Computed electron affinity, band gap and mean nearest-neighbour distance for films that contain sulfur

Using the unnamed code, the electron affinity, band gap and mean nearest-neighbour distance were calculated at the r2SCAN level for 11 films that contain sulfur, and the values are summarised in the following table.

```
crystal,crystal structure,film,electron affinity (eV),band gap (eV),mean nearest-neighbour distance (Å)
Ba6Sr5Ca4S15(100),–,"11 Å, Ca at the surface",2.48,2.00,2.9233
Pb2SeS(110),P4mm,12.3 Å,3.06,1.59,2.7700
PbSbS2Br(100),C2/m,6.8 Å,4.77,0.58,2.6362
Cd3Hg2Se2S3(11-20),R3m,8.6 Å,4.46,1.44,2.5135
In3BiS6(010),P2_1/m,7.7 Å,4.70,1.65,2.4813
MgHgS2(010),Cm,6.2 Å,3.92,2.18,2.4227
Mg2Zn4Te3S3(010),Cm,18.5 Å,3.67,1.87,2.4143
TaAgS3(110),Cmcm,6.5 Å,5.03,0.59,2.4089
Ca2SF2(11-20),P-3m1,9.7 Å,1.22,3.56,2.3811
BaTiS4(001),C2/c,5.6 Å,3.54,1.84,2.3087
BeAg2SnS4(100),I-4,5.6 Å,3.50,2.32,2.2064
```

The largest band gap in the table is that of Ca2SF2(11-20) (3.56 eV), and the smallest is that of PbSbS2Br(100) (0.58 eV). The band gap broadly decreases as the electron affinity increases across the table. The comparison of MgHgS2(010) with Pb2SeS(110) runs counter to this trend. Although MgHgS2(010) has the larger electron affinity of the two (3.92 eV against 3.06 eV), its band gap is larger (2.18 eV against 1.59 eV). BeAg2SnS4(100) also departs from the trend when compared with Ba6Sr5Ca4S15(100), as it combines a larger electron affinity (3.50 eV versus 2.48 eV) with a larger band gap (2.32 eV versus 2.00 eV).